Computed mean nearest-neighbour distance and surface energy across films with (010) faces

For 8 films with (010) faces, the mean nearest-neighbour distance and surface energy were calculated in UPET at the PET-OMat-S level and are listed below.

| crystal | crystal structure | film | mean nearest-neighbour distance (Å) | surface energy (J/m²) |
|---|---|---|---|---|
| GeSnTe2(010) | Cm | 10.7 Å | 2.826 | 0.3 |
| TiNbAl4(010) | Amm2 | 7.8 Å | 2.716 | 1.9 |
| CoNiPt(010) | Imm2 | 5.4 Å | 2.517 | 2.3 |
| PdSi(010) | Pnma | 8.7 Å | 2.413 | 1.2 |
| Ni2SiGe(010) | Pmc2_1 | 16.9 Å | 2.310 | 1.8 |
| Zr3CN2(010) | Immm | 6.9 Å | 2.271 | 1.3 |
| Sc3AlN4(010) | C2/m | 6.2 Å | 1.986 | 2.3 |
| Ta2O5(010) | Cmmm | 13.0 Å | 1.943 | 0.6 |

Mean nearest-neighbour distance ranges from 1.943 Å for Ta2O5(010) up to 2.826 Å for GeSnTe2(010). Across these crystals, surface energy shows no clear dependence on mean nearest-neighbour distance.